**The minimum direct gap and density of crystals that contain aluminium from calculations**

Below, the table shows the minimum direct gap and density of 12 crystals that contain aluminium, as we calculate them with rSCAN in VASP.

```json
[
  {"crystal": "GaAlP2 (P-4m2)", "minimum direct gap (eV)": 1.98, "density (g/cm³)": 3.24},
  {"crystal": "Al4CdO7 (C2/c)", "minimum direct gap (eV)": 3.78, "density (g/cm³)": 3.79},
  {"crystal": "AlSbO4 (P3_221)", "minimum direct gap (eV)": 3.45, "density (g/cm³)": 3.86},
  {"crystal": "AlGa2As3 (I-4m2)", "minimum direct gap (eV)": 1.32, "density (g/cm³)": 4.74},
  {"crystal": "GaAlSb2 (R3m)", "minimum direct gap (eV)": 0.62, "density (g/cm³)": 4.83},
  {"crystal": "YAl2N3 (P-3m1)", "minimum direct gap (eV)": 1.80, "density (g/cm³)": 4.98},
  {"crystal": "Y2AlN3 (P-3m1)", "minimum direct gap (eV)": 1.91, "density (g/cm³)": 5.49},
  {"crystal": "ScAlInN3 (Imm2)", "minimum direct gap (eV)": 2.55, "density (g/cm³)": 5.85},
  {"crystal": "ScAlInN3 (P3m1)", "minimum direct gap (eV)": 2.66, "density (g/cm³)": 5.89},
  {"crystal": "ScAlIn2N4 (Cmmm)", "minimum direct gap (eV)": 1.56, "density (g/cm³)": 6.57},
  {"crystal": "ScTa2AlO8 (P2)", "minimum direct gap (eV)": 4.30, "density (g/cm³)": 7.17},
  {"crystal": "AlGaAg2O4 (C2/m)", "minimum direct gap (eV)": 1.68, "density (g/cm³)": 7.19}
]
```

In this table, the minimum direct gap and the density show no clear relation. Of all the crystals here, AlGaAg2O4 shows the highest density, at 7.19 g/cm³, while GaAlP2 shows the lowest density, at 3.24 g/cm³. If we split the table, the 4 crystals that contain scandium reach a mean density of 6.37 g/cm³, and the rest reach 4.77 g/cm³.